Table of distance to the site's neighbours and change in volume per atom for point defects in crystals that contain indium

Here we collect calculated distance to the site's neighbours and change in volume per atom for 12 point defects in crystals that contain indium. The calculations used PBEsol and were run in VASP 6.6.1.

\begin{tabular}{lrrrr}
\hline
crystal & crystal structure & defect & mean distance to neighbours (Å) & change in volume (\%) \\
\hline
InSb & I-4m2 & 12.5\% Hg, −1\% biaxial strain in the (001) plane & 3.0152 & -0.29 \\
Ga2InCuO4 & P-6m2 & 25\% As & 2.7609 & 19.51 \\
AlIn2SbAs2 & P3m1 & 25\% Mg, −1.6\% biaxial strain in the (0001) plane & 2.6586 & 1.08 \\
SrLiIn3P4 & P-43m & 8.33\% Cd & 2.6270 & 0.04 \\
InAlSb2 & P3m1 & 25\% Zn & 2.6191 & -3.33 \\
AlInCu2O4 & C2/m & 12.5\% Cl & 2.5304 & 5.63 \\
GaInSbP & Pmm2 & 12.5\% Ge & 2.5151 & -1.69 \\
GaIn2AsP2 & P3m1 & 25\% Si & 2.5074 & -0.41 \\
AlGaIn4P6 & P3m1 & As-doped, cell of 36 atoms & 2.4962 & 0.56 \\
Al4In4Sb3As5 & Cm & 12.5\% Si & 2.4933 & -0.02 \\
InAgSe2 & I-42d & 25\% Zn & 2.4821 & -0.06 \\
InN & wurtzite & 25\% Cd & 2.2035 & 0.89 \\
\hline
\end{tabular}

Sorting the table by change in volume per atom does not bring the distance to the site's neighbours into any recognizable order. Looking at the distance to the site's neighbours column, the largest value is 3.0152 Å for InSb with 12.5% Hg and the smallest is 2.2035 Å for InN with 25% Cd.